Crystals that contain thorium: density and volume per atom

Here we look at 10 crystals that contain thorium. For each one, r2SCAN calculations in the unnamed code gave the density and volume per atom shown in the table.

| crystal | structure | density (g/cm³) | volume per atom (Å³) |
|---|---|---|---|
| ThOs2B2 | Fddd | 13.9 | 15.2 |
| Th5Sb3 | P6_3/mcm | 10.3 | 30.8 |
| Th3Cd5 | Cmcm | 9.7 | 27.0 |
| ThV2H2 | P6/mmm | 8.8 | 12.7 |
| ThGeSe | I4/mmm | 8.8 | 24.2 |
| ThLaZn4 | Pmmm | 8.0 | 22.0 |
| ThSi2 | I4/mmm | 7.8 | 20.5 |
| ThSn2O6 | P-31m | 7.5 | 13.9 |
| ThNa | Cmmm | 6.3 | 33.6 |
| ThRbCuS3 | Cmcm | 5.0 | 26.4 |

Among these crystals, ThV2H2 has the smallest volume per atom (12.7 Å³) and ThNa the largest (33.6 Å³). Sorting by density does not sort the crystals by volume per atom in any clear way, so the two seem unrelated in this table. Density is the mean atomic mass divided by the volume per atom. With mass in u and volume in Å³, multiply by 1.6605 to get g/cm³.